# Computed density of states near the Fermi level and density of crystals of three elements

Calculations with PBEsol in VASP gave the density of states near the Fermi level and density shown here. The table contains 8 crystals of three elements.

```
crystal   structure  DOS within 0.2 eV of the Fermi level (states/eV per atom)  density (g/cm³)
AlSi2Se6       C222                                                        0.7            3.177
Ti2NbAl5       Pmm2                                                        0.5            4.267
CoSnSb2         R3m                                                        0.8            6.422
GaInAs2      P4/mmm                                                        0.4            6.657
AlNi4As3      P-6m2                                                        0.5            7.340
Zr3Hf2N5       C2/m                                                        0.3           10.016
Au3BiTe4       C2/m                                                        0.4           10.368
AlAu2Sn       P-6m2                                                        0.3           11.050
```

In most cases, the crystal with the higher density of states near the Fermi level has the lower density. Some pairs break this pattern. CoSnSb2 and AlSi2Se6 go against this tendency. CoSnSb2 has the higher density of states near the Fermi level of the two (0.8 states/eV per atom against 0.7 states/eV per atom). Yet its density is higher (6.422 g/cm³ against 3.177 g/cm³). Among these crystals, the density is highest for AlAu2Sn (11.050 g/cm³). It is lowest for AlSi2Se6 (3.177 g/cm³).